Computed band gap and ionisation energy of films that contain magnesium

Listed here are 13 films that contain magnesium together with their band gap and ionisation energy. The calculations used HSE06@PBE as implemented in GPAW 26.7.0. The calculations start from structures already relaxed with PBE.

| crystal | crystal structure | film | band gap (eV) | ionisation energy (eV) |
|---|---|---|---|---|
| MgC2(001) | I4/mmm | 11.3 Å | 3.658 | 7.65 |
| MgZn3O4(010) | Cm | 4.9 Å | 3.564 | 7.32 |
| MgCd2SeS2(11-20) | P3m1 | 4.2 Å | 3.302 | 6.83 |
| MgZnTe2(110) | Pmc2_1 | 3.9 Å | 3.219 | 6.13 |
| Mg3Zn3Se5S(010) | Cm | 12.3 Å | 3.038 | 6.66 |
| MgCdSeS(11-20) | P3m1 | 8.4 Å | 2.942 | 6.66 |
| MgGeN2(100) | Pna2_1 | 5.6 Å | 2.613 | 5.81 |
| MgCdTe2(11-20) | R3m | 9.3 Å | 2.522 | 6.03 |
| MgHfN2(110) | I-42d | 8.6 Å | 2.372 | 4.71 |
| CaMg2Sb2(0001) | P-3m1 | 7.6 Å | 2.229 | 4.37 |
| Mg2AsI(11-20) | R3m | 11.2 Å | 1.927 | 5.40 |
| MgCdO2(110) | P4/mmm | 6.9 Å | 1.773 | 5.39 |
| Mg2Ge(111) | antifluorite | 7.4 Å | 1.146 | 3.64 |

Of all entries, MgC2(001) has the highest ionisation energy (7.65 eV) and Mg2Ge(111) the lowest (3.64 eV). Crystals with a larger band gap mostly have a higher ionisation energy as well. MgHfN2(110) and Mg2AsI(11-20) go against this: MgHfN2(110) has the larger band gap of the two (2.372 eV against 1.927 eV), yet its ionisation energy is lower, 4.71 eV against 5.40 eV. Averaged over the 3 crystals that contain sulfur, the ionisation energy is 6.72 eV. The remaining crystals average 5.65 eV.